For 12 point defects in crystals that contain tin I calculated the distance to the site's neighbours and maximum gap near the Fermi level with PBEsol, using CP2K, and collected the results in the table below.

```
crystal      crystal structure                                            defect  mean distance to neighbours (Å)  max. gap near the Fermi level (eV)
Si4Ge5Sn                    Cm                        Sb-doped, cell of 30 atoms                           2.6887                                 0.2
Si2Sn                     F222   10% Bi, +1.6% biaxial strain in the (110) plane                           2.7123                                 0.2
SnTe                 rock salt                                           12.5% S                           3.0676                                 0.2
Si7Sn                    P-4m2                                          7.14% Ga                           2.4066                                 0.3
Sn2Pb4Te5Se               P3m1                        Ag-doped, cell of 36 atoms                           3.0638                                 0.3
TiNiSn                   I-4m2  25% Nb, +0.75% biaxial strain in the (001) plane                           2.5652                                 0.6
ZrSiGeSnO8                  Pm                                           12.5% N                           2.0174                                 0.8
ZnSnP2                   I-42d                         B-doped, cell of 40 atoms                           2.0478                                 0.9
SnS2                     Fd-3m                        Cl-doped, cell of 24 atoms                           2.8133                                 0.9
SnC                     P6_3mc                                          16.7% Ga                           2.1124                                 1.1
SnSiO4                    P2_1                                           6.25% F                           1.9861                                 2.0
Si3SnO8                   Immm                                          8.33% Ga                           1.9663                                 3.0
```

- In this set, SnTe with 12.5% S has the largest distance to the site's neighbours, 3.0676 Å, and Si3SnO8 with 8.33% Ga the smallest, 1.9663 Å.
- There is a general tendency for the distance to the site's neighbours to be smaller when the maximum gap near the Fermi level is larger, but it is a tendency, not a strict rule.
- Compare Cl-doped SnS2 with Si7Sn with 7.14% Ga. Although Cl-doped SnS2 has the larger maximum gap near the Fermi level, 0.9 eV against 0.3 eV, its distance to the site's neighbours of 2.8133 Å is larger than that of Si7Sn with 7.14% Ga, 2.4066 Å.
- Splitting the table helps here: 3 crystals contain oxygen, with a mean distance to the site's neighbours of 1.9899 Å, while the others average 2.6086 Å.